Calculated maximum shift of a host atom, outward shift of the neighbours and gap between filled and empty levels for point defects in crystals that contain lithium

The table lists maximum shift of a host atom, outward shift of the neighbours and gap between filled and empty levels for 14 point defects in crystals that contain lithium, all calculated with r2SCAN in the unnamed code.

| crystal | crystal structure | defect | max. shift of a host atom (Å) | mean outward shift of neighbours (Å) | gap between filled and empty levels (eV) |
|---|---|---|---|---|---|
| LiCrSi2O6 | C2/c | Si vacancy, cell of 39 atoms | 1.67 | 0.2 | 0.281 |
| LiCr3O8 | Pnnm | Cr vacancy (4-fold site), cell of 47 atoms | 1.07 | -0.1 | 0.066 |
| Li3PS4 | I-42m | S vacancy, cell of 31 atoms | 0.68 | -0.3 | 2.593 |
| LiAsSe2 | C2/m | Se vacancy (6-fold site), cell of 31 atoms | 0.43 | -0.1 | 0.355 |
| Li2SiO3 | Cmc2_1 | Li vacancy, cell of 47 atoms | 0.20 | 0.1 | 0.000 |
| BaLiAgGeSe4 | I-4 | Se-on-Ge antisite, cell of 32 atoms | 0.18 | 0.2 | 1.221 |
| Li2NiO2 | Immm | Li vacancy, cell of 44 atoms | 0.16 | 0.1 | 0.000 |
| Li2PNO2 | Cmc2_1 | N vacancy, cell of 47 atoms | 0.11 | 0.0 | 1.140 |
| LiTaO3 | R3c | O vacancy, cell of 39 atoms | 0.11 | 0.0 | 0.851 |
| Na3Li3CdBr8 | C2/m | Cd-on-Na antisite (site 1 of 2), cell of 30 atoms | 0.10 | 0.1 | 0.000 |
| Li5BrCl4 | I4/mmm | Br-on-Cl antisite (site 2 of 2), cell of 50 atoms | 0.10 | 0.1 | 6.636 |
| BaLi2GeS4 | I-42m | Li vacancy, cell of 31 atoms | 0.09 | 0.1 | 0.000 |
| LiBr | rock salt | Li vacancy, cell of 53 atoms | 0.08 | 0.1 | 0.000 |
| Li2S | antifluorite | S vacancy, cell of 47 atoms | 0.01 | 0.0 | 1.595 |

Of all entries, the Si vacancy in LiCrSi2O6 shows the largest maximum shift of a host atom (1.67 Å) and the S vacancy in Li2S the smallest (0.01 Å). The outward shift of the neighbours does not follow the maximum shift of a host atom in any obvious way across these crystals.